**Table of net spin moments per atom for crystals of three elements**

The following table gives calculated values for 11 crystals of three elements: the net spin moments per atom, obtained with PBE in VASP 6.6.1. Note on the mass column: these values follow from the formulas and are not calculated results.

| crystal | mean atomic mass (u) | net moment per atom (μB) |
|---|---|---|
| Mn3SnC (Pm-3m) | 59.1 | 0.634 |
| CaFe4O8 (R-3m) | 30.1 | 0.462 |
| HfMn6Si6 (P6/mmm) | 52.0 | 0.794 |
| La2Mn5C4 (Fmmm) | 54.6 | 0.430 |
| Ca2MgMn3 (Ama2) | 44.9 | 0.000 |
| VAsP (Pnma) | 52.3 | 0.000 |
| FeWB (Fmmm) | 83.5 | 0.000 |
| La3Ni8B6 (Fmmm) | 55.9 | 0.000 |
| MnNiGe (Pnma) | 62.1 | 0.991 |
| Lu2Co12As7 (P-6) | 75.3 | 0.259 |
| Sc4Ni7Si2 (Pbam) | 49.8 | 0.000 |

In this table, the net spin moment per atom and the mean atomic mass show no clear relation to each other.